Using rSCAN in VASP, density of states near the Fermi level and volume per atom were calculated for 6 crystals with the rock-salt structure that contain carbon, and the table gives the results. Only the formula is needed for the mean atomic mass, so this column is not a calculated result.

| crystal | DOS within 0.2 eV of the Fermi level (states/eV per atom) | mean atomic mass (u) | volume per atom (Å³) |
|---|---|---|---|
| VC | 0.54 | 31.5 | 8.89 |
| GeC | 0.39 | 42.3 | 10.16 |
| TaC | 0.30 | 96.5 | 11.10 |
| ZrC | 0.14 | 51.6 | 13.02 |
| TiC | 0.13 | 29.9 | 10.09 |
| HfC | 0.12 | 95.3 | 12.39 |

The volume per atom is largest for ZrC (13.02 Å³) and smallest for VC (8.89 Å³). As a rule, a higher mean atomic mass goes with a larger volume per atom in this table. Compare TaC with ZrC: TaC has the higher mean atomic mass, 96.5 u against 51.6 u, and still its volume per atom (11.10 Å³) is smaller than that of ZrC (13.02 Å³). Replacing one element by the next heavier member of its group, as in TiC 10.09 Å³, ZrC 13.02 Å³, HfC 12.39 Å³, does not move the volume per atom steadily one way.